The table lists effective hole mass, effective electron mass, band gap and volume per atom for 14 crystals that contain zinc. All values were calculated with r2SCAN in the unnamed plane-wave code.

```
crystal             hole mass (mₑ)  electron mass (mₑ)  band gap (eV)  volume per atom (Å³)
Zn3Hg2Se5 (Imm2)               0.2                0.06            0.6                 25.20
ZnCd3HgSe5 (Cc)                0.2                0.07            0.8                 27.61
Zn2Sn2AsP3 (C2)                0.2                0.08            1.0                 23.24
ZnTe (R3m)                     0.3                0.11            1.8                 28.58
MgZnCdTe3 (P3m1)               0.3                0.14            1.6                 32.49
Zn5TeS4 (I-4m2)                0.5                0.18            1.5                 21.20
Zn2AlAgS4 (I-42m)              0.7                0.22            2.4                 20.38
Mg2Zn2CdS5 (I-4m2)             0.6                0.24            2.6                 21.90
Zn2AlAgO4 (I-42m)              2.2                0.27            0.8                 12.11
Mg3Zn2O5 (I4/mmm)              0.9                0.30            2.8                  9.48
ZnBe3Te2S2 (R3m)               0.4                0.40            2.1                 19.77
MgZn2Ge3O6 (P3m1)              1.0                0.43            0.6                 15.14
MgZnSiGeP4 (I-4)               0.3                0.49            1.6                 20.44
ZrTi2Zn3N6 (P31m)              0.5                3.19            1.7                 11.17
```

Mostly, the effective electron mass is smaller in crystals whose volume per atom is larger. Against the trend, MgZnSiGeP4 has a larger volume per atom than Zn2AlAgO4, 20.44 Å³ against 12.11 Å³, and an effective electron mass that is larger, 0.49 mₑ against 0.27 mₑ. Likewise, MgZnCdTe3 does not follow the rule when set against Zn3Hg2Se5. Its volume per atom is larger (32.49 Å³ against 25.20 Å³), but its effective electron mass is larger (0.14 mₑ against 0.06 mₑ).